Calculated minimum direct gap and effective electron mass of crystals that contain antimony

The minimum direct gap and effective electron mass of 9 crystals that contain antimony were calculated with LDA in Quantum ESPRESSO and are tabulated below. All structures are those obtained by prior relaxation with PBEsol. Mean atomic mass is fixed by the formula and needs no calculation.

```
crystal    structure  mean atomic mass (u)  minimum direct gap (eV)  electron mass (mₑ)
Rb3Sb2Cl9       P321                 58.50                    2.315                0.88
Cs3Sb2Cl9       P321                 68.66                    2.189                0.86
Li2TaSbO6         R3                 41.26                    3.486                0.71
Ba2LaSbO6        R-3                 63.13                    4.029                0.63
CsSb2Se4         P-1                 98.90                    1.174                0.53
Al3SbAs2        Imm2                 58.76                    1.035                0.33
Al5SbAs4         R3m                 55.64                    0.602                0.32
NaSbTeSe         R3m                 87.83                    1.185                0.14
Al2SbAs        F-43m                 62.66                    0.359                0.08
```

The largest effective electron mass, 0.88 mₑ, belongs to Rb3Sb2Cl9, the smallest, 0.08 mₑ, to Al2SbAs. The minimum direct gap broadly follows the effective electron mass: crystals whose effective electron mass is larger mostly have a larger minimum direct gap. The tendency does not hold for Rb3Sb2Cl9 and Ba2LaSbO6: the effective electron mass of Rb3Sb2Cl9 is larger (0.88 mₑ against 0.63 mₑ), while its minimum direct gap is smaller (2.315 eV against 4.029 eV). A second deviation occurs between Al3SbAs2 and NaSbTeSe, where the larger effective electron mass belongs to Al3SbAs2 (0.33 mₑ against 0.14 mₑ) but the minimum direct gap of Al3SbAs2, 1.035 eV, is smaller than that of NaSbTeSe, 1.185 eV. For the 3 crystals that contain aluminium, the mean effective electron mass is 0.24 mₑ, against 0.62 mₑ for the others.